For 8 crystals that contain aluminium, we calculated the band gap and effective electron mass. The calculations used AM05 and were carried out in VASP. The crystal structures were relaxed beforehand with HSE06. The mean atomic mass needs no simulation. Each formula determines it.

\begin{tabular}{lrrr}
\hline
crystal & band gap (eV) & electron mass (mₑ) & mean atomic mass (u) \\
\hline
LaAlO3 (cubic perovskite) & 3.5 & 0.53 & 42.78 \\
La3LuAl4O12 (Im-3m) & 3.4 & 0.51 & 44.58 \\
LaLuAl2O6 (P4/mmm) & 3.2 & 0.49 & 46.38 \\
LaLu3Al4O12 (Im-3m) & 3.1 & 0.47 & 48.19 \\
LuAlO3 (cubic perovskite) & 3.0 & 0.44 & 49.99 \\
AlCuO2 (R-3m) & 2.0 & 0.69 & 30.63 \\
AlGaCu2O4 (P2/c) & 1.5 & 0.57 & 35.97 \\
AlGaCu2O4 (P2/m) & 1.5 & 0.57 & 35.97 \\
\hline
\end{tabular}

At the top of the effective electron mass scale sits AlCuO2, with 0.69 mₑ. At the bottom sits LuAlO3, with 0.44 mₑ. Split the table in two. The 3 crystals that contain copper average 0.61 mₑ in effective electron mass, and the remaining ones average 0.49 mₑ.

A calculation does not prove that a crystal can be made. Some of the crystals here exist only on paper.